# Calculated minimum direct gaps of crystals of space group Cmmm that contain oxygen

The table below lists the minimum direct gaps of 14 crystals of space group Cmmm that contain oxygen, as calculated with PBE in CP2K. The structures used here were relaxed beforehand with PBEsol. The mean atomic mass is included for reference. It is obtained from the formula and does not depend on the calculations.

| crystal | minimum direct gap (eV) | mean atomic mass (u) |
|---|---|---|
| ScNbO4 | 2.19 | 33.64 |
| TiSnS2O2 | 0.49 | 43.78 |
| Hf3SiO8 | 1.81 | 57.63 |
| HfSnO4 | 2.27 | 60.20 |
| Ba3Zr2HfO9 | 3.54 | 61.13 |
| ZrGeO4 | 1.34 | 37.98 |
| HfSiGe2O8 | 2.30 | 39.99 |
| NbGaO4 | 1.56 | 37.77 |
| Zr2HfPb3O9 | 2.43 | 75.10 |
| Sr3Zr2TiO9 | 2.90 | 42.48 |
| Ba2SrZr3O9 | 3.47 | 52.00 |
| Si3GeO8 | 3.73 | 23.74 |
| ZrTi3O8 | 2.06 | 30.23 |
| HfGeO4 | 1.51 | 52.52 |

The values of minimum direct gap and mean atomic mass do not appear to be related in any systematic way here. Of the crystals in the table, Si3GeO8 has the largest minimum direct gap, at 3.73 eV, and TiSnS2O2 the smallest, at 0.49 eV.